Recorded below are the volume per atom and minimum direct gap of 18 crystals that contain zinc. Every value was calculated with PBE+D3 using SIESTA.

| crystal | volume per atom (Å³) | minimum direct gap (eV) |
|---|---|---|
| K4ZnP2 (R-3m) | 34.0 | 1.1 |
| MgZnCd2Te4 (P222_1) | 33.1 | 1.3 |
| Mg2Zn3Te5 (R3m) | 31.3 | 1.5 |
| ZnCdTe2 (Pmn2_1) | 31.2 | 1.1 |
| Zn3PbTe2Se2 (Cm) | 29.1 | 1.4 |
| ZnCd5Se4S2 (P3m1) | 26.1 | 0.8 |
| ZnTe (P6_222) | 26.1 | 0.7 |
| Zn3CdTe2S2 (Cmm2) | 25.8 | 0.8 |
| ZnCdSe2 (P3m1) | 25.4 | 0.9 |
| ZnSe (zinc blende) | 23.4 | 1.4 |
| Zn3In2S6 (P3m1) | 21.4 | 0.2 |
| Zn5CdSeS5 (P3m1) | 20.8 | 1.5 |
| ZnS (R3m) | 19.9 | 2.4 |
| ZnS (P6_222) | 18.1 | 2.0 |
| MgZnO2 (I-42d) | 12.2 | 2.1 |
| ZnSnO3 (R-3) | 11.9 | 1.3 |
| ZnSiN2 (R3m) | 10.6 | 0.7 |
| LiZnN (half-Heusler) | 9.6 | 0.7 |

As far as this table goes, the minimum direct gap does not follow the volume per atom in any clear way. The largest minimum direct gap belongs to ZnS (R3m) (2.4 eV) and the smallest to Zn3In2S6 (0.2 eV). Calculations such as these leave open whether all of the crystals can be produced. Some exist only on paper.